Crystals that contain arsenic: effective electron mass and band gap

For 12 crystals that contain arsenic the table gives effective electron mass and band gap. The numbers were calculated with mBJ, run in VASP. The crystal structures were relaxed beforehand with PBEsol, a different method from the one used here.

| crystal | structure | electron mass (mₑ) | band gap (eV) |
|---|---|---|---|
| Na3AsSe3 | P2_13 | 2.25 | 2.70 |
| AlGaInAs3 | P3m1 | 0.10 | 1.05 |
| Li2MgPbAsPO8 | P3 | 0.84 | 6.01 |
| NbAsO4 | Cmmm | 0.32 | 0.51 |
| Sc2AsPO8 | I-4m2 | 0.87 | 5.30 |
| Ga4SbAs2P | P-42m | 0.12 | 1.02 |
| Si3GeAs4O2 | P1 | 0.38 | 1.32 |
| Al3AsP2 | P3m1 | 0.37 | 2.08 |
| Al10Sb3As2P5 | Pm | 0.32 | 1.33 |
| K4AgAuAs2 | C2/m | 0.45 | 1.88 |
| Al4Ga2Sb3As3 | Cm | 0.15 | 1.06 |
| In3AsP2 | I-4m2 | 0.09 | 1.24 |

Crystals with a larger effective electron mass tend to have a larger band gap as well, though not in every case. NbAsO4 breaks this: its effective electron mass is larger than that of In3AsP2, 0.32 mₑ against 0.09 mₑ, yet its band gap is smaller, 0.51 eV against 1.24 eV. Na3AsSe3 and Li2MgPbAsPO8 break the trend too: Na3AsSe3 has the larger effective electron mass, 2.25 mₑ against 0.84 mₑ, yet its band gap is smaller, 2.70 eV against 6.01 eV. The band gap spans from NbAsO4, at 0.51 eV, to Li2MgPbAsPO8, at 6.01 eV. The 4 crystals that contain oxygen have a mean band gap of 3.29 eV. For the others it is 1.54 eV.